### Elastic constant C33, longitudinal speed of sound and shear modulus calculated for crystals that contain phosphorus

For 10 crystals that contain phosphorus we calculated the elastic constant C33, longitudinal speed of sound and shear modulus with GFN1-xTB, using tblite 0.8.0. The results are collected in the table below.

```
crystal     structure  C33 (GPa)  longitudinal speed of sound (km/s)  shear modulus (GPa)
AlP          wurtzite      138.9                               7.265                36.70
Al4GaP5           I-4       97.2                               6.631                36.21
Al4InP5           R3m      132.8                               6.374                33.09
Ga2InP3        P6_3mc      153.8                               5.392                35.04
AlIn2P3         I-4m2       88.5                               5.218                27.44
Ga3InAsP3        P3m1      147.8                               5.138                34.69
AlIn2AsP2       I-4m2       81.4                               4.670                22.73
GaInAsP          P3m1      134.2                               4.511                27.08
In3AsP2         P-4m2       81.6                               4.238                19.48
AlIn2As2P5        R3m       61.3                               4.107                17.24
```

A higher shear modulus is, on the whole, accompanied by a higher longitudinal speed of sound. This tendency is not without exceptions. Ga2InP3 has a higher shear modulus than Al4InP5 (35.04 GPa against 33.09 GPa), yet its longitudinal speed of sound is lower (5.392 km/s against 6.374 km/s). Values of the shear modulus range from 17.24 GPa for AlIn2As2P5 to 36.70 GPa for AlP. The mean shear modulus is 24.24 GPa for the 5 crystals that contain arsenic and 33.70 GPa for those that do not.